# Calculated change in volume per atom and distance to the site's neighbours of point defects in crystals that contain indium

Using MACE 0.3.16 at the MACE-MPA-0 level, the change in volume per atom and distance to the site's neighbours were computed for 15 point defects in crystals that contain indium, and the table below reports them.

```
crystal     crystal structure                      defect  change in volume (%)  mean distance to neighbours (Å)
AlInO3                    R32   N-doped, cell of 40 atoms                 0.689                           2.0079
Ga3InO6                    R3  Sc-doped, cell of 40 atoms                -0.592                           2.1385
In5Sb4P                   R3m  Sn-doped, cell of 30 atoms                 0.032                           2.8082
InTlTe2                I4/mcm  Pb-doped, cell of 32 atoms                -1.385                           3.6283
GaInSbAs                 Pmm2  Pb-doped, cell of 32 atoms                 2.213                           2.8811
Al3InP4                 P-4m2  Pb-doped, cell of 32 atoms                 0.848                           2.6722
AlGaInAs3                P3m1                    12.5% Zn                 0.473                           2.5102
InAlSb2                  P3m1  Se-doped, cell of 36 atoms                -0.639                           2.7278
YIn3N4                   Pmmm                    16.7% Pb                 3.568                           2.4713
Ga5InP6                    Cm  As-doped, cell of 24 atoms                 0.929                           2.5011
GaIn3O6                    R3  Sc-doped, cell of 40 atoms                -0.527                           2.1580
AlGaIn2As4              P-42m  Fe-doped, cell of 32 atoms                -2.106                           2.4427
In3AsPN                  P3m1   C-doped, cell of 24 atoms                 0.415                           2.3070
TiInF4                  P-43m  Pb-doped, cell of 24 atoms                11.572                           3.2793
In2Ni3Se2                R-3m  Al-doped, cell of 28 atoms                 1.846                           2.4355
```

Within this set of crystals, the change in volume per atom does not depend on the distance to the site's neighbours in any evident manner.